We calculated the mean nearest-neighbour distance and work function of 8 films with (10-10) faces with PBEsol in GPAW, and the table collects the results.

| crystal | crystal structure | film | mean nearest-neighbour distance (Å) | work function (eV) |
|---|---|---|---|---|
| KNa2Bi(10-10) | – | 9 Å, K at the surface | 3.067 | 2.20 |
| YGaPt(10-10) | P-62m | 12.6 Å | 2.712 | 3.40 |
| CdNiSnPb(10-10) | – | 7 Å, Pb at the surface | 2.614 | 4.00 |
| ZnAl2(10-10) | CdI2 type | 9.7 Å | 2.689 | 4.17 |
| Sn3Te2Se(10-10) | P-3m1 | 3.8 Å | 2.844 | 4.32 |
| CoSn(10-10) | P6/mmm | 6.0 Å | 2.510 | 4.41 |
| ZnCu(10-10) | R-3m | 4.5 Å | 2.444 | 4.47 |
| LiTiS2(10-10) | P-3m1 | 8.8 Å | 2.398 | 4.77 |

Comparing any two crystals, the one with the larger mean nearest-neighbour distance usually has the smaller work function. The tendency does not hold for Sn3Te2Se(10-10) and CdNiSnPb(10-10). Although Sn3Te2Se(10-10) has the larger mean nearest-neighbour distance, 2.844 Å compared with 2.614 Å, its work function of 4.32 eV is larger than the 4.00 eV of CdNiSnPb(10-10). The largest mean nearest-neighbour distance belongs to KNa2Bi(10-10), at 3.067 Å. The smallest belongs to LiTiS2(10-10), at 2.398 Å.